**Outward shift of the neighbours, maximum shift of a host atom and defect formation energy of point defects in crystals that contain antimony**

This table covers 9 point defects in crystals that contain antimony. Its columns give the outward shift of the neighbours, maximum shift of a host atom and defect formation energy, computed with PBE using the unnamed plane-wave code.

```
crystal      crystal structure                                                       defect  mean outward shift of neighbours (Å)  max. shift of a host atom (Å)  defect formation energy (eV)
LaFe4Sb12                 Im-3                                 Fe vacancy, cell of 33 atoms                                  0.00                           0.02                          1.20
La4BiSb3                 Pm-3m                          Bi-on-Sb antisite, cell of 32 atoms                                  0.03                           0.03                          0.42
Ga3In2Sb5                   C2            In-on-Ga antisite (site 1 of 2), cell of 30 atoms                                  0.13                           0.14                          0.14
CrSb2                   I4/mcm                          Sb-on-Cr antisite, cell of 24 atoms                                  0.14                           0.19                          1.36
La5Sb3                P6_3/mcm                   La vacancy (8-fold site), cell of 31 atoms                                  0.01                           0.20                         -0.28
Sb2Te3                       –            Te vacancy (6-fold site), sheet, cell of 44 atoms                                 -0.08                           0.20                          1.32
GaAlSb2                    R3m  Ga-on-Sb antisite (next to 3 Al and 1 Ga), cell of 28 atoms                                 -0.15                           0.21                          1.70
Mg6BiSbAs2                  C2                   As vacancy (site 1 of 2), cell of 29 atoms                                 -0.10                           0.27                          3.01
GaSb3Te2Se4                  –     Sb-on-Te antisite (site 2 of 2), sheet, cell of 20 atoms                                 -0.16                           0.50                          1.05
```

The maximum shift of a host atom and the outward shift of the neighbours tend to go opposite ways. A larger maximum shift of a host atom usually comes with a smaller outward shift of the neighbours. There can be exceptions. The Sb-on-Cr antisite in CrSb2 and the Fe vacancy in LaFe4Sb12 break the pattern. The maximum shift of a host atom of the Sb-on-Cr antisite in CrSb2 is larger: 0.19 Å against 0.02 Å. But its outward shift of the neighbours is larger: 0.14 Å against 0.00 Å. The Sb-on-Cr antisite in CrSb2 has the largest outward shift of the neighbours here, 0.14 Å. The Sb-on-Te antisite in GaSb3Te2Se4 has the smallest, -0.16 Å.

Each defect is neutral. The energy is for atoms swapped with the pure elements.